# Elastic constant C11, elastic constant C13, elastic constant C33 and density of crystals of space group P4/mmm that contain nickel

SevenNet calculations with SevenNet-0 gave the elastic constant C11, elastic constant C13, elastic constant C33 and density of the 10 crystals of space group P4/mmm that contain nickel set out in the table.

| crystal | C11 (GPa) | C13 (GPa) | C33 (GPa) | density (g/cm³) |
|---|---|---|---|---|
| AlFeNi6 | 283.3 | 165.8 | 231.11 | 8.14 |
| In6Ni | 60.4 | 38.8 | 54.70 | 7.35 |
| Al4Ni3Cu | 174.2 | 124.1 | 161.41 | 5.81 |
| Fe2Co3Ni5 | 127.4 | 148.9 | 207.44 | 8.73 |
| AlNi6Ru | 332.8 | 190.6 | 278.17 | 8.75 |
| NiRuSi4 | 141.7 | 144.5 | 202.13 | 5.28 |
| Al2NiRh | 194.9 | 162.1 | 219.43 | 6.91 |
| Al4Ni3Ag | 154.3 | 132.9 | 195.24 | 6.20 |
| Fe5Ni2Pt3 | 280.2 | 157.5 | 284.39 | 12.67 |
| Mn2ZnNi | 200.6 | 78.3 | 162.89 | 7.47 |

Where the density is higher, the elastic constant C33 is mostly higher as well, though not in every case. It does not hold for In6Ni against NiRuSi4: density 7.35 g/cm³ against 5.28 g/cm³, but elastic constant C33 54.70 GPa against 202.13 GPa, so the elastic constant C33 of In6Ni is lower.